Results for crystals of two elements (Debye temperature and volume per atom)

What follows are calculated Debye temperature and volume per atom for 9 crystals of two elements. I did the calculations in SevenNet at the SevenNet-0 level.

```
crystal     structure  elastic Debye temperature (K)  volume per atom (Å³)
SiGe9             R3m                          212.1                 23.29
ScCd        CsCl type                          177.2                 22.30
MgAg             P3m1                          219.0                 19.44
ScPt        CsCl type                          113.0                 18.10
WMo6              R-3                          135.7                 15.96
Be2Ge    antifluorite                          316.0                 13.44
GeC       zinc blende                          587.2                 12.17
ZrO2         fluorite                          584.2                 11.38
FeCo3            C2/m                          372.9                 11.07
```

Where the volume per atom is larger, the Debye temperature is mostly lower. SiGe9 and ScPt don't fit the trend. Although SiGe9 has the larger volume per atom (23.29 Å³ versus 18.10 Å³), its Debye temperature is higher: 212.1 K against 113.0 K. MgAg and WMo6 likewise do not fit. Although the volume per atom of MgAg is larger (19.44 Å³ versus 15.96 Å³), MgAg has a Debye temperature of 219.0 K, which is higher than the 135.7 K I got for WMo6. The volume per atom ranges from 11.07 Å³ for FeCo3 up to 23.29 Å³ for SiGe9.